**Crystals that contain magnesium compared by density, mean nearest-neighbour distance and band gap**

For 8 crystals that contain magnesium, the table gives the density, mean nearest-neighbour distance and band gap as calculated with LDA in Quantum ESPRESSO 7.5. The mean atomic mass does not come from the calculations. It follows from the formula.

\begin{tabular}{lrrrr}
\hline
crystal & density (g/cm³) & mean atomic mass (u) & mean nearest-neighbour distance (Å) & band gap (eV) \\
\hline
SrMg2 (P6\_3/mmc) & 2.6 & 45.4 & 3.2777 & 0.0 \\
Mg2AgAuSb2 (P-4m2) & 7.6 & 99.5 & 2.7451 & 0.0 \\
MgIBr (P3m1) & 4.5 & 77.0 & 2.7367 & 3.0 \\
MgPbSeS (Pmm2) & 4.9 & 85.6 & 2.5631 & 0.4 \\
MgGeO3 (R-3) & 5.1 & 29.0 & 1.8860 & 4.2 \\
MgBe2N2 (P-3m1) & 3.2 & 14.1 & 1.8317 & 4.2 \\
MgSiN2 (R3m) & 3.2 & 20.1 & 1.7709 & 1.6 \\
MgSO4 (Cmcm) & 3.1 & 20.1 & 1.5595 & 5.9 \\
\hline
\end{tabular}

The band gap and the mean nearest-neighbour distance mostly move in opposite directions in this table. Compare MgGeO3 and MgSiN2. The band gap of MgGeO3 is larger, 4.2 eV against 1.6 eV, but its mean nearest-neighbour distance is larger: 1.8860 Å against 1.7709 Å. We expect LDA to give slightly smaller volumes than measurement, and hence slightly higher densities.